**A table of electron affinity, effective hole mass and effective electron mass for single layers that contain oxygen**

Here we present electron affinity, effective hole mass and effective electron mass for 6 single layers that contain oxygen, all calculated with rev-vdW-DF2 in Quantum ESPRESSO.

```
crystal   electron affinity (eV)  hole mass (mₑ)  electron mass (mₑ)
As3H5O10                     4.6            4.01                0.71
PbC2O4                       3.0            2.20                2.14
GeSiO3                       1.8            1.70                1.25
V2Sn3O8                      3.6            1.47                1.40
MoBr2O2                      5.9            1.14                0.65
BiIO                         5.0            0.48                0.18
```

Crystals with a larger electron affinity tend to have a smaller effective electron mass. PbC2O4 and GeSiO3 go against this trend: PbC2O4 has the larger electron affinity of the two (3.0 eV against 1.8 eV), yet its effective electron mass is larger (2.14 mₑ against 1.25 mₑ). The electron affinity ranges from 1.8 eV for GeSiO3 to 5.9 eV for MoBr2O2.